## The formation energy, mean nearest-neighbour distance, bulk modulus and Young's modulus of crystals of four elements

The table below listed the formation energy, mean nearest-neighbour distance, bulk modulus and Young's modulus of 13 crystals of four elements, all calculated with SevenNet-l3i5 in SevenNet.

```json
[
  {"crystal": "Sr2HfTiO6", "structure": "P4mm", "formation energy (eV/atom)": -3.248, "mean nearest-neighbour distance (Å)": 2.1027, "bulk modulus (GPa)": 139.45, "Young's modulus (GPa)": 200.4},
  {"crystal": "ScGaSi2O7", "structure": "C2", "formation energy (eV/atom)": -2.716, "mean nearest-neighbour distance (Å)": 1.7136, "bulk modulus (GPa)": 157.03, "Young's modulus (GPa)": 178.1},
  {"crystal": "Sr2ZrSnO6", "structure": "Pmm2", "formation energy (eV/atom)": -2.693, "mean nearest-neighbour distance (Å)": 2.2024, "bulk modulus (GPa)": 134.18, "Young's modulus (GPa)": 164.8},
  {"crystal": "LaY2H6F3", "structure": "R-3m", "formation energy (eV/atom)": -1.693, "mean nearest-neighbour distance (Å)": 2.1848, "bulk modulus (GPa)": 96.31, "Young's modulus (GPa)": 73.8},
  {"crystal": "CdGeH2O4", "structure": "Pm", "formation energy (eV/atom)": -1.228, "mean nearest-neighbour distance (Å)": 1.4138, "bulk modulus (GPa)": 113.20, "Young's modulus (GPa)": 138.3},
  {"crystal": "Hf2NbMoN4", "structure": "I-4m2", "formation energy (eV/atom)": -1.209, "mean nearest-neighbour distance (Å)": 2.2087, "bulk modulus (GPa)": 281.20, "Young's modulus (GPa)": 190.8},
  {"crystal": "PtIr2RuSi4", "structure": "Pm", "formation energy (eV/atom)": -0.674, "mean nearest-neighbour distance (Å)": 2.4376, "bulk modulus (GPa)": 196.72, "Young's modulus (GPa)": 157.6},
  {"crystal": "CoNi2PtSi4", "structure": "Pm", "formation energy (eV/atom)": -0.571, "mean nearest-neighbour distance (Å)": 2.3044, "bulk modulus (GPa)": 164.97, "Young's modulus (GPa)": 136.8},
  {"crystal": "SnPb2TeSe2", "structure": "P-3m1", "formation energy (eV/atom)": -0.469, "mean nearest-neighbour distance (Å)": 3.1074, "bulk modulus (GPa)": 43.42, "Young's modulus (GPa)": 55.6},
  {"crystal": "V2CoNiSi8", "structure": "R3m", "formation energy (eV/atom)": -0.358, "mean nearest-neighbour distance (Å)": 2.3554, "bulk modulus (GPa)": 168.98, "Young's modulus (GPa)": 114.8},
  {"crystal": "Rb2Cd8AsP5", "structure": "P2/m", "formation energy (eV/atom)": -0.213, "mean nearest-neighbour distance (Å)": 2.7398, "bulk modulus (GPa)": 30.00, "Young's modulus (GPa)": 40.0},
  {"crystal": "Hg4TeSeS2", "structure": "Cm", "formation energy (eV/atom)": -0.137, "mean nearest-neighbour distance (Å)": 2.6474, "bulk modulus (GPa)": 39.57, "Young's modulus (GPa)": 27.0},
  {"crystal": "Cd2Si2SbAs3", "structure": "C2", "formation energy (eV/atom)": -0.070, "mean nearest-neighbour distance (Å)": 2.4891, "bulk modulus (GPa)": 51.22, "Young's modulus (GPa)": 46.9}
]
```

The table showed a tendency for the formation energy to be lower in crystals whose Young's modulus was higher. Comparing PtIr2RuSi4 with LaY2H6F3 gave a counterexample. The Young's modulus of PtIr2RuSi4, 157.6 GPa, was higher than that of LaY2H6F3, 73.8 GPa, whereas its formation energy, −0.674 eV/atom, was higher than the −1.693 eV/atom found for LaY2H6F3.

Taking only the 4 crystals that contain oxygen, we obtained a mean Young's modulus of 170.4 GPa, compared with 93.7 GPa for all others. The Young's modulus was highest for Sr2HfTiO6 and lowest for Hg4TeSeS2, with values of 200.4 GPa and 27.0 GPa.